This table holds elastic constant C44 and Debye temperature of 8 crystals with the cubic perovskite structure that contain oxygen. Each value is a revPBE result from SIESTA 5.4.2.

```
crystal	C44 (GPa)	elastic Debye temperature (K)
ScInO3	26	398.2
BaTaO3	77	443.0
BaZrO3	82	514.8
SiPbO3	191	534.5
LaScO3	78	559.9
SnSiO3	203	664.0
GeSiO3	178	751.8
CaSiO3	197	923.8
```

The elastic constant C44 ranges from 26 GPa for ScInO3 to 203 GPa for SnSiO3. Elastic constant C44 and Debye temperature tend to rise together. A higher elastic constant C44 usually comes with a higher Debye temperature. The tendency does not always hold. For BaZrO3, the elastic constant C44 is higher than for LaScO3 (82 GPa against 78 GPa), and still its Debye temperature is lower (514.8 K against 559.9 K). Mean elastic constant C44: 192 GPa for the 4 crystals that contain silicon, 66 GPa for the others.